# Effective electron mass, effective hole mass and minimum direct gap for a set of crystals that contain gallium

The data set covers 9 crystals that contain gallium. For each of them it gives the effective electron mass, effective hole mass and minimum direct gap, calculated with PBE+D3(BJ) using Quantum ESPRESSO 7.5. All structures were first relaxed with PBEsol, and these relaxed structures were used here.

```
crystal            electron mass (mₑ)  hole mass (mₑ)  minimum direct gap (eV)
AlGaSbAs (R3m)                   0.08            0.12                    0.414
Al2GaSbP2 (Imm2)                 0.17            0.24                    0.763
GaN (wurtzite)                   0.18            0.42                    1.981
GaInO3 (R3c)                     0.19            1.54                    1.847
Al2GaP2N (Imm2)                  0.22            0.32                    0.829
AlGaIn2O6 (R3)                   0.24            1.71                    2.245
AlGa4In2P7 (Imm2)                0.24            0.25                    1.368
Al2GaInO6 (R3)                   0.30            1.86                    3.419
GaP (zinc blende)                0.31            0.21                    1.885
```

A larger effective electron mass usually goes with a larger minimum direct gap in this table, with some exceptions. For AlGa4In2P7 and GaN the tendency is reversed: effective electron mass 0.24 mₑ against 0.18 mₑ, minimum direct gap 1.368 eV against 1.981 eV, so AlGa4In2P7 has the larger effective electron mass but the smaller minimum direct gap. Likewise, GaP has a larger effective electron mass than AlGaIn2O6 (0.31 mₑ and 0.24 mₑ, respectively), while its minimum direct gap is smaller than that of AlGaIn2O6 (1.885 eV against 2.245 eV).

Whether every crystal listed here can actually be made is not something these calculations show, and some are known only on paper.